### Mean nearest-neighbour distance and formation energy computed for crystals of three elements

Table 1 gives calculated values of mean nearest-neighbour distance and formation energy for 19 crystals of three elements. The calculations used SevenNet-l3i5 and were run in SevenNet. The mean atomic mass is included for reference. It is obtained from the formula rather than computed.

```
crystal	mean nearest-neighbour distance (Å)	mean atomic mass (u)	formation energy (eV/atom)
Zr3HfO8 (C2/c)	2.076	48.35	-3.355
Zr3HfO8 (I-42m)	2.076	48.35	-3.354
YGaO3 (P6_3/mmc)	2.011	41.33	-2.698
HfSi3O8 (C222)	1.815	32.56	-2.662
HfPbO3 (Imma)	2.205	86.74	-2.571
LiNbO2 (P-3m1)	2.075	32.96	-1.880
NbRu3O8 (Cmmm)	1.986	43.68	-1.381
Co2Ni3Si10 (Immm)	2.320	38.32	-0.425
Zn5SnTe6 (P3m1)	2.707	100.93	-0.416
AlGa5As6 (P3m1)	2.485	68.76	-0.363
BeAu4O6 (R-3m)	1.990	81.17	-0.303
B3AsP2 (Cmc2_1)	1.981	28.22	-0.267
Ta2CoRu (P4/mmm)	2.661	130.48	-0.263
WMoN2 (Pmm2)	2.195	76.95	-0.225
MnCoPt6 (P4mm)	2.759	160.54	-0.216
Si7GeC8 (R3m)	1.902	22.83	-0.178
Mn2Ag3Pd3 (I4mm)	2.755	94.09	-0.081
FeCoNi2 (F-43m)	2.425	58.04	0.024
Fe2NiRu (P2/m)	2.517	67.86	0.066
```

MnCoPt6 shows the largest mean nearest-neighbour distance in the table, with 2.759 Å. HfSi3O8 lies at the other end, with 1.815 Å. The data show a tendency for the mean nearest-neighbour distance and the mean atomic mass to move together. A crystal with a larger mean nearest-neighbour distance mostly has a higher mean atomic mass. One exception concerns Co2Ni3Si10 and BeAu4O6. Of the two, Co2Ni3Si10 has the larger mean nearest-neighbour distance, at 2.320 Å compared with 1.990 Å. Its mean atomic mass of 38.32 u is nevertheless lower than the 81.17 u found for BeAu4O6. MnCoPt6 and Mn2Ag3Pd3 have nearly the same mean nearest-neighbour distance, 2.759 Å and 2.755 Å. Their mean atomic masses differ clearly, at 160.54 u and 94.09 u.